Using r2SCAN in the unnamed plane-wave code, we computed the change in volume per atom, distance to the site's neighbours and density of states near the Fermi level of 7 zirconium-doped crystals that contain carbon. The table summarizes these results.

| crystal | crystal structure | defect | change in volume (%) | mean distance to neighbours (Å) | DOS within 0.4 eV of the Fermi level (states/eV per atom) |
|---|---|---|---|---|---|
| Sc2C | CdI2 type | Zr-doped, cell of 27 atoms | -0.27 | 2.24 | 0.756 |
| HfTi3CN3 | R3m | Zr-doped, cell of 32 atoms | 0.20 | 2.24 | 0.346 |
| TaNbC2 | R-3m | Zr-doped, cell of 28 atoms | 1.00 | 2.29 | 0.308 |
| Hf2Ta2NbC5 | R3m | Zr-doped, cell of 30 atoms | 1.05 | 2.30 | 0.251 |
| Ta2Nb2C3 | R3m | Zr-doped, cell of 28 atoms | 1.14 | 2.23 | 0.339 |
| Ti3WC4 | R-3m | Zr-doped, cell of 32 atoms | 1.83 | 2.24 | 0.257 |
| HfTi3C2N2 | Pm | Zr-doped, cell of 32 atoms | 1.98 | 2.22 | 0.295 |

The density of states near the Fermi level spans from 0.251 states/eV per atom for Zr-doped Hf2Ta2NbC5 to 0.756 states/eV per atom for Zr-doped Sc2C. In most cases, the crystals with a larger change in volume per atom have a lower density of states near the Fermi level. Compare Zr-doped HfTi3C2N2 with Zr-doped Hf2Ta2NbC5. The change in volume per atom is larger for Zr-doped HfTi3C2N2 (1.98 % against 1.05 %). The density of states near the Fermi level is higher for Zr-doped HfTi3C2N2 (0.295 states/eV per atom against 0.251 states/eV per atom).